We calculate the minimum direct gaps of 20 crystals of three elements with PBE0 in PySCF 2.15.1 and collect the values in the table below. A relaxation with PBE provides the crystal structures used here. We obtain the mean atomic mass from the formula, not from the calculations.

```
crystal	mean atomic mass (u)	minimum direct gap (eV)
TiGeO4 (F-43m)	30.7	6.68
Cs3BrCl2 (Immm)	91.6	6.38
InB3N4 (P-43m)	25.4	5.44
BaTiO3 (P4mm)	46.6	4.49
B4PN3 (P-43m)	14.5	3.61
CdPbS2 (P3m1)	95.9	3.22
PbIBr (P4/nmm)	138.0	3.21
InAlN2 (P-4m2)	42.5	2.81
GeSnO4 (Cmmm)	42.6	2.80
CsPbI3 (cubic perovskite)	144.2	2.69
AlB3P4 (P-43m)	22.9	2.59
InBN2 (P-4m2)	38.4	2.57
Ga3InN4 (P-43m)	47.5	2.56
In2CdSe4 (I-4)	94.0	2.30
Cd2SeS (P3m1)	84.0	2.10
GaInN2 (P3m1)	53.1	1.83
Al2SbAs (P3m1)	62.7	1.46
Ga4PN3 (P-43m)	44.0	1.30
Ge2PbS3 (P-3m1)	74.8	1.02
NbInS4 (Cmmm)	56.0	0.44
```

The minimum direct gap peaks at 6.68 eV for TiGeO4 and bottoms out at 0.44 eV for NbInS4. The minimum direct gap and the mean atomic mass show no clear relation in this table. Crystals that contain oxygen (3 of them) reach a mean minimum direct gap of 4.66 eV, against 2.68 eV for the rest.